This page collects calculated density of states near the Fermi level and work function for 8 films that contain germanium. The calculations used MS2 in GPAW. The crystal structures were relaxed beforehand with PBE.

```
crystal        crystal structure                    film  DOS within 0.2 eV of the Fermi level (states/eV per atom)  work function (eV)
WGe2(001)                 I4/mmm                  16.6 Å                                                      0.631                 4.7
ZrPtGe2(100)              Pmn2_1                   8.2 Å                                                      0.506                 4.2
NaAlGe(100)               P4/nmm                  10.5 Å                                                      0.175                 3.5
W2Si3Ge(010)                Amm2                   9.2 Å                                                      0.529                 4.4
CoPtSiGe(100)               P2_1                  14.4 Å                                                      0.512                 4.8
HfVGe(001)                     –  7 Å, Ge at the surface                                                      0.737                 3.3
NiPdGe2(100)              Pmn2_1                   7.1 Å                                                      0.473                 4.6
TiGe2(100)                  Fddd                   6.3 Å                                                      0.819                 4.1
```

The table shows no clear link between density of states near the Fermi level and work function. Of all entries, CoPtSiGe(100) has the largest work function, 4.8 eV. HfVGe(001) has the smallest one, 3.3 eV.